The table covers 11 point defects in crystals that contain selenium. Their change in volume per atom and distance to the site's neighbours were not measured but calculated, using r2SCAN as implemented in VASP.

| crystal | crystal structure | defect | change in volume (%) | mean distance to neighbours (Å) |
|---|---|---|---|---|
| PbSe2 | I4/mcm | 25% V | -8.068 | 2.843 |
| LiGaSe2 | I-42d | Mg-doped, cell of 32 atoms | 2.198 | 2.570 |
| LaCuSeO | P4/nmm | 12.5% Sr | 1.414 | 2.483 |
| Cd3SeS2 | P3m1 | 16.7% Ga | -1.504 | 2.500 |
| ZnCd3Se2S2 | P3m1 | Ga-doped, cell of 32 atoms | 1.110 | 2.559 |
| Cd3Hg3Te4Se2 | Cm | Au-doped, cell of 24 atoms | -1.547 | 2.706 |
| Pb4Se3S | P4/mmm | 6.25% Au | -1.011 | 2.994 |
| CdSe | wurtzite | 25% Sb | 3.542 | 2.827 |
| MgHgSe2 | P3m1 | Au-doped, cell of 36 atoms | -0.169 | 2.600 |
| Cd4TeSe3 | P3m1 | 8.33% Sb | 1.127 | 2.767 |
| ZnCd4Se5 | I-4m2 | 4% P | -0.555 | 2.494 |

Pb4Se3S with 6.25% Au came out with the largest distance to the site's neighbours (2.994 Å), while LaCuSeO with 12.5% Sr had the smallest (2.483 Å). In this set, the distance to the site's neighbours did not follow the change in volume per atom in any clear way.